Listed here are 11 crystals that contain lithium together with their band gap and formation energy. The calculations used PBEsol as implemented in Quantum ESPRESSO. Unlike the other columns, the mean atomic mass needs no calculation beyond the formula.

| crystal | band gap (eV) | formation energy (eV/atom) | mean atomic mass (u) |
|---|---|---|---|
| LiAg3 (P6_3/mmc) | 0.0 | -0.1300 | 83 |
| LiAgSi2B2 (P-3m1) | 0.0 | 0.1459 | 32 |
| Cs3LiBr4 (Pm-3m) | 3.5 | -1.7047 | 91 |
| LiAlSi2O6 (C2/c) | 5.5 | -2.8695 | 19 |
| Li2PdS2 (Immm) | 0.6 | -0.8945 | 37 |
| Li2TaNbO6 (P4/mmm) | 1.6 | -2.5539 | 38 |
| LiNi3AgSbO8 (R3m) | 0.0 | -0.9991 | 39 |
| Li2GaPd (F-43m) | 0.0 | -0.5407 | 48 |
| LiMnPO4 (P-42c) | 2.0 | -2.1417 | 22 |
| LiIn (Fd-3m) | 0.0 | -0.3015 | 61 |
| Li2Ag3Au3 (P-6m2) | 0.0 | -0.2613 | 116 |

As a rule, the entries with a higher formation energy are those with a smaller band gap. Cs3LiBr4 and Li2TaNbO6 go against this: Cs3LiBr4 has the higher formation energy of the two (-1.7047 eV/atom against -2.5539 eV/atom), yet its band gap is larger, 3.5 eV against 1.6 eV. The formation energy is highest for LiAgSi2B2 and lowest for LiAlSi2O6, at 0.1459 eV/atom and -2.8695 eV/atom respectively.

Such calculations leave open whether all of these crystals can be made, since some exist only on paper.